## The ionisation energy, electron affinity and band gap of films that contain phosphorus

The table below lists the ionisation energy, electron affinity and band gap of 10 films that contain phosphorus, calculated with LDA in VASP. The starting point for these calculations was a set of structures already relaxed with r2SCAN.

```
crystal           crystal structure    film  ionisation energy (eV)  electron affinity (eV)  band gap (eV)
Al4GaAsP4(11-20)                R3m   7.8 Å                    5.76                   4.500          1.257
In2AsP(11-20)                   R3m   8.5 Å                    5.25                   4.304          0.949
Al3GaP2N2(11-20)               P3m1   8.7 Å                    5.28                   4.367          0.917
Al2In2P3N(11-20)               P3m1   9.6 Å                    5.45                   4.706          0.744
In3AsPN(11-20)                 P3m1   7.9 Å                    5.30                   4.720          0.584
ZnSnAsP(010)                     Cc  12.2 Å                    5.18                   4.703          0.473
In3AsP2(010)                   Imm2   6.3 Å                    5.23                   4.802          0.432
HgP4(010)                    P2_1/c  10.4 Å                    5.12                   4.690          0.429
B3AsP2(11-20)                  P3m1   9.8 Å                    5.59                   5.248          0.343
Ga3As2P(100)                  I-4m2   6.0 Å                    5.31                   5.103          0.211
```

The table suggests that the band gap generally runs against the electron affinity: crystals whose electron affinity is larger mostly have a band gap that is smaller. Looking closely, In3AsPN(11-20) and HgP4(010) do not fit the pattern. The electron affinity is 4.720 eV for In3AsPN(11-20) and 4.690 eV for HgP4(010), while the band gap is 0.584 eV for In3AsPN(11-20) and 0.429 eV for HgP4(010), so the band gap of In3AsPN(11-20) is larger. Splitting the table into the 3 crystals that contain aluminium and those that do not, we find mean values of the electron affinity of 4.524 eV and 4.796 eV respectively.